Crystals that contain magnesium: density, volume per atom and minimum direct gap

For 7 crystals that contain magnesium, the density, volume per atom and minimum direct gap were computed at the BLYP+D3(BJ) level with SIESTA. The table gives the results.

```
crystal               density (g/cm³)  volume per atom (Å³)  minimum direct gap (eV)
Mg2Pb3SeS4 (Imm2)               6.127                23.779                     1.24
MgHg4S5 (I-4m2)                 6.580                24.907                     0.33
Mg2ZnCdSe4 (P3m1)               4.370                25.760                     1.43
Mg2Si (antifluorite)            2.091                20.307                     2.22
Mg3As2 (P-3m1)                  3.666                20.180                     1.42
Mg3Sb2 (P-3m1)                  4.207                24.982                     1.48
Mg2PI (R-3m)                    3.749                22.864                     1.43
```

The minimum direct gap and the density tend to move in opposite directions. Where the minimum direct gap is larger, the density is mostly lower. Mg3Sb2 and Mg3As2 go against this tendency. Mg3Sb2 has the larger minimum direct gap (1.48 eV against 1.42 eV), yet its density, 4.207 g/cm³, is higher than that of Mg3As2, 3.666 g/cm³.